The following table holds density and lattice parameter c of 10 crystals of space group C2/m that contain iodine, as computed with PBE+D3(BJ) in GPAW 26.7.0.

| crystal | density (g/cm³) | c (Å) |
|---|---|---|
| CaMg2I6 | 4.4 | 10.069 |
| YI3 | 4.7 | 7.385 |
| CaCdI4 | 4.9 | 7.516 |
| YCI | 5.3 | 10.353 |
| AlCuI4 | 5.4 | 6.921 |
| NbBiI8 | 5.6 | 9.429 |
| GaCuI4 | 5.8 | 6.927 |
| Sc2Bi2As3I3 | 6.4 | 7.563 |
| BiI | 7.1 | 10.476 |
| Bi4AsTe4I | 7.8 | 7.610 |

The lattice parameter c and the density vary here without any clear connection. For the lattice parameter c, BiI leads the table with 10.476 Å, and AlCuI4 comes last with 6.921 Å.